Here you will find calculated values of the minimum optical phonon frequency, lattice parameter a and Poisson's ratio for 13 crystals with the Heusler structure. The calculations were done with MACE-MPA-0 in MACE.

```
crystal  min. optical phonon at Γ (cm⁻¹)   a (Å)  Poisson's ratio
TbZn2Ga                              128  6.6433            0.457
InNi2Sn                               55  6.3295            0.432
ZnCo2As                              150  5.7944            0.415
Al2CuIr                               94  5.9889            0.399
TiTaRu2                              145  6.2384            0.378
TaNbMo2                              175  6.4696            0.369
Mg2CdAu                               60  6.7486            0.368
TiZn2Pt                               93  6.1759            0.366
Mg2AgAu                               72  6.6165            0.325
LiCrRu2                              118  5.8169            0.314
Sc2AgAu                               41  6.8465            0.298
Al2CoNi                              190  5.7380            0.297
Al2CoRu                              220  5.8658            0.245
```

In this table, the Poisson's ratio and the lattice parameter a show no clear relation to each other.